I ran r2SCAN calculations in VASP for 8 crystals that contain strontium, and the table collects their band gap, volume per atom and formation energy. I took the mean atomic mass straight from the formula, not from the calculations.

```
crystal             band gap (eV)  volume per atom (Å³)  formation energy (eV/atom)  mean atomic mass (u)
SrSbP (P4/nmm)              0.000                29.061                     -0.8186                    80
Sr7Mg (P-6m2)               0.000                51.440                      0.0539                    80
KSrGeO3F (P-6m2)            3.260                19.154                     -2.3673                    38
SrZr2SnO6 (P4/mmm)          3.288                14.294                     -3.0580                    48
SrPdPt (P-4m2)              0.000                20.120                     -0.8072                   130
Sr2PdPt3 (R-3m)             0.000                20.058                     -0.8841                   144
Sr4Bi2PN (Amm2)             0.000                30.972                     -0.8383                   102
Sr2AgPt (R3m)               0.000                35.264                     -0.4892                   120
```

Volume per atom ranges from 14.294 Å³ for SrZr2SnO6 up to 51.440 Å³ for Sr7Mg. Crystals with a larger volume per atom mostly have a higher formation energy as well, though not in every case. One case against the trend: for Sr4Bi2PN the volume per atom is 30.972 Å³ and the formation energy is -0.8383 eV/atom, for SrPdPt the volume per atom is 20.120 Å³ and the formation energy is -0.8072 eV/atom. The larger volume per atom here comes with the lower formation energy.